Computed elastic constant C33 and elastic constant C12 for a set of crystals that contain hafnium

Using UPET, we computed the elastic constant C33 and elastic constant C12 of 9 crystals that contain hafnium at the PET-OMAD-S level. The results are listed in the table. The mean atomic mass listed in the table is not a calculated quantity but follows directly from the chemical formula.

| crystal | structure | C33 (GPa) | mean atomic mass (u) | C12 (GPa) |
|---|---|---|---|---|
| HfNb4N5 | I4/m | 674.81 | 62.0 | 158.4 |
| Hf2Ti2VN5 | R-3m | 406.83 | 57.4 | 149.9 |
| HfMoN2 | P-3m1 | 593.95 | 75.6 | 147.2 |
| HfTa2Si3C6 | P3m1 | 343.74 | 58.1 | 109.2 |
| Hf3SnS8 | I-42m | 160.24 | 75.9 | 90.7 |
| BaSrHf2O6 | P4/mmm | 339.55 | 67.8 | 78.1 |
| Zr5Hf | P6/mmm | 160.78 | 105.8 | 71.6 |
| Ba2Hf2P3Cl3 | P-6m2 | 69.66 | 83.1 | 33.0 |
| HfSnSe4 | I-4 | 24.86 | 102.2 | 3.6 |

A higher elastic constant C12 is, for most of the crystals, accompanied by a higher elastic constant C33. For Hf2Ti2VN5 and HfMoN2 the trend is reversed: Hf2Ti2VN5 has the higher elastic constant C12 of the two (149.9 GPa against 147.2 GPa), while its elastic constant C33 is lower (406.83 GPa against 593.95 GPa). The elastic constant C12 ranges from 3.6 GPa for HfSnSe4 to 158.4 GPa for HfNb4N5. The mean elastic constant C12 is 151.8 GPa among the 3 crystals that contain nitrogen and 64.4 GPa among the remaining ones.